I ran EV93 calculations in VASP for 10 crystals that contain selenium and collected their band gap and electronic permittivity in the table below. The crystal structures were relaxed beforehand with r2SCAN. The mean atomic mass in the table is not a calculated result. It follows directly from the chemical formula.

| crystal | band gap (eV) | mean atomic mass (u) | electronic relative permittivity |
|---|---|---|---|
| WSe3O12 (R-3) | 1.3 | 38 | 6.981 |
| Sr2Li2SeSF2 (P4mm) | 3.9 | 42 | 3.732 |
| Mg2CdSeS2 (Cmc2_1) | 3.1 | 51 | 4.357 |
| Al2GeSe (I-42d) | 1.6 | 51 | 9.577 |
| W3SeO12 (R-3) | 2.1 | 51 | 7.229 |
| MgAl2Se4 (I-42m) | 2.7 | 56 | 4.997 |
| Sr2Cu2SeSF2 (P4mm) | 1.9 | 56 | 5.272 |
| ZnSe (wurtzite) | 2.0 | 72 | 6.227 |
| AlAgSe2 (P3m1) | 1.4 | 73 | 8.570 |
| GeSe2 (I-42d) | 2.0 | 77 | 6.375 |

The data show an inverse link between electronic permittivity and band gap, although some crystals may not follow it. Not every crystal fits. Compared with Sr2Cu2SeSF2, W3SeO12 has a higher electronic permittivity (7.229 versus 5.272) but a larger band gap (2.1 eV versus 1.9 eV). The same happens with Al2GeSe and WSe3O12. Although Al2GeSe has the higher electronic permittivity (9.577 versus 6.981), its band gap is larger: 1.6 eV against 1.3 eV for WSe3O12. I split the table into the 3 crystals that contain sulfur and the remainder. The mean band gap is 3.0 eV in the first group and 1.9 eV in the second.